Point defects in crystals that contain selenium: maximum atomic spin moment and maximum gap near the Fermi level

This table collects calculated values for 10 point defects in crystals that contain selenium. The properties shown are maximum atomic spin moment and maximum gap near the Fermi level, and every value comes from r2SCAN+D3(BJ) calculations in VASP 6.6.1. The atomic positions and cell shapes come from an earlier relaxation with PBEsol.

```
crystal   crystal structure                                                                     defect  max. spin moment of an atom (μB)  max. gap near the Fermi level (eV)
SrMgSe2                R-3m                           25% Br, −1.5% biaxial strain in the (0001) plane                              0.13                               1.692
Ga2HgSe4                I-4                                 Ga vacancy (site 2 of 2), cell of 34 atoms                              0.14                               0.747
Sr3CaSe4              Pm-3m                                                 Ag-doped, cell of 32 atoms                              0.17                               2.267
Cd2SeS                  R3m                                                                   14.3% Sb                              0.22                               0.637
ZnSe                  I-4m2  H interstitial, +1.2% biaxial strain in the (001) plane, cell of 33 atoms                              0.25                               1.361
Na6ZnSe4             P6_3mc                                                  P-doped, cell of 44 atoms                              0.31                               1.807
K2Se                 I4/mmm        Bi-doped, +1.5% biaxial strain in the (001) plane, cell of 24 atoms                              0.35                               1.254
Se3S                 P3_121                                                  I-doped, cell of 36 atoms                              0.36                               0.455
BeSe            zinc blende                                        Be-on-Se antisite, cell of 54 atoms                              0.37                               0.923
CdSeO3                 Pnma                                                                    8.33% N                              0.53                               2.187
```

If we compare the maximum gap near the Fermi level with the maximum atomic spin moment, no clear pattern appears. Knowing one of them here does not tell us much about the other. The crystal with the largest maximum gap near the Fermi level is Ag-doped Sr3CaSe4 (2.267 eV), and the one with the smallest maximum gap near the Fermi level is I-doped Se3S (0.455 eV).